### Computed density of states near the Fermi level and shear modulus of crystals that contain aluminium

Below are the density of states near the Fermi level and shear modulus of 11 crystals that contain aluminium. All values come from r2SCAN calculations run in the unnamed plane-wave code.

| crystal | DOS within 0.2 eV of the Fermi level (states/eV per atom) | shear modulus (GPa) |
|---|---|---|
| TaAl5CuW (P4/mmm) | 0.4 | 100.36 |
| ScAl2GaSb4 (P4/mmm) | 0.5 | 18.54 |
| AlRu (NiAs type) | 0.5 | 110.35 |
| Al3CuAg (P3m1) | 0.2 | 39.75 |
| Ti2AlGa (Pmmm) | 0.7 | 81.25 |
| Ta3Al5 (P4/mmm) | 0.4 | 78.98 |
| Al4Ni3Ru (P4/mmm) | 0.3 | 102.83 |
| Ta6AlNi (Pm-3) | 1.3 | 89.45 |
| TiAl2Ag (P-6m2) | 0.4 | 66.71 |
| AlRu2Mo (Heusler) | 0.9 | 97.80 |
| Sc2Al4FeGe2 (I4/mmm) | 0.4 | 61.40 |

The shear modulus does not follow the density of states near the Fermi level in any obvious way here. For the shear modulus, the range runs from 18.54 GPa for ScAl2GaSb4 up to 110.35 GPa for AlRu.